Calculations with rSCAN in GPAW give the band gaps of 16 crystals that contain cadmium, collected in the table below. Before these calculations, the crystal structures had been relaxed with r2SCAN. Mean atomic mass comes straight from the formula rather than from the calculations.

```
crystal	structure	mean atomic mass (u)	band gap (eV)
CsCdBr3	cubic perovskite	97.01	1.370
Cd4SeS3	Pm	78.10	1.327
In2CdTe4	I-4	121.78	1.292
CdGeP2	I-42d	61.75	1.212
ZnCd5Te6	P31m	116.09	1.206
CdSe	wurtzite	95.69	1.044
Cd2TeSe	I-42d	107.85	0.975
Cd2TeSe	P-4m2	107.85	0.866
In2CdTe4	Ama2	121.78	0.686
Cd2SeS	P-6m2	83.96	0.672
CdSnSeS	R3m	85.54	0.292
Cd2TeSe	P4/mmm	107.85	0.000
LiLaCdSbAs	Pmmm	90.99	0.000
Cd6Te5Se	P2/m	115.95	0.000
LiLaCdAs2	Pmmm	81.62	0.000
Cd3SnTe4	P4/mmm	120.79	0.000
```

Although CdGeP2 and ZnCd5Te6 share nearly the same band gap (1.212 eV and 1.206 eV), they differ clearly in mean atomic mass, with 61.75 u and 116.09 u. No clear pattern links band gap and mean atomic mass among these crystals.